Computed minimum direct gaps across crystals that contain boron

Calculations with PBE in Quantum ESPRESSO provided the minimum direct gaps of 8 crystals that contain boron, which are summarized in the table below. The crystal structures used here had been relaxed beforehand with rev-vdW-DF2. Note on the table: the mean atomic mass follows from the formula and is not an output of the calculations.

| crystal | structure | minimum direct gap (eV) | mean atomic mass (u) |
|---|---|---|---|
| BN | R3m | 4.692 | 12.4 |
| BN | Fmm2 | 4.513 | 12.4 |
| BN | P-6m2 | 4.443 | 12.4 |
| BN | P6_3/mmc | 3.567 | 12.4 |
| Al2B3N5 | Fmm2 | 3.307 | 15.6 |
| AlB2N3 | Amm2 | 3.072 | 15.1 |
| AlBN2 | Pmma | 2.705 | 16.5 |
| AlB3PN3 | Imm2 | 2.190 | 16.6 |

There is a general tendency for the mean atomic mass to be lower in crystals whose minimum direct gap is larger. An exception is found in Al2B3N5 and AlB2N3. The minimum direct gap is 3.307 eV for Al2B3N5 and 3.072 eV for AlB2N3, so Al2B3N5 has the larger minimum direct gap, while its mean atomic mass, 15.6 u, is higher than that of AlB2N3, 15.1 u.

The minimum direct gap ranges from 2.190 eV for AlB3PN3 to 4.692 eV for BN (R3m). Crystals that contain aluminium, of which there are 4, show a mean minimum direct gap of 2.819 eV, while the other crystals average 4.304 eV.